# Effective hole mass and band gap of crystals that contain titanium

The table below lists the effective hole mass and band gap of 9 crystals that contain titanium, all calculated with PBE in CP2K.

| crystal | structure | hole mass (mₑ) | band gap (eV) |
|---|---|---|---|
| TiSiPb2O6 | Fm-3m | 0.44 | 1.58 |
| TiAl2Ru | F-43m | 0.61 | 0.41 |
| TiCdSbN | P3m1 | 0.97 | 0.44 |
| Sr3Ti2SnO9 | P-3m1 | 1.15 | 2.48 |
| Ba3Ti2SnO9 | P4/mmm | 1.20 | 1.67 |
| BaTi2SnO6 | Pmm2 | 1.39 | 1.78 |
| ZrHfTiGeO8 | I-4 | 2.13 | 3.15 |
| Zr2TiSiO8 | Cmm2 | 2.40 | 2.10 |
| Zr3Hf3Ti2O16 | C2 | 3.36 | 3.36 |

Looking at the band gap, the extremes are Zr3Hf3Ti2O16 at 3.36 eV and TiAl2Ru at 0.41 eV. As a rough rule in this table, the effective hole mass is larger for crystals whose band gap is larger, although not every pair follows it. The trend breaks for Sr3Ti2SnO9 relative to BaTi2SnO6, where a larger band gap (2.48 eV rather than 1.78 eV) comes with an effective hole mass that is smaller, namely 1.15 mₑ rather than 1.39 mₑ. Averaged over the 3 entries that contain zirconium, the band gap is 2.87 eV, while the remaining crystals average 1.39 eV.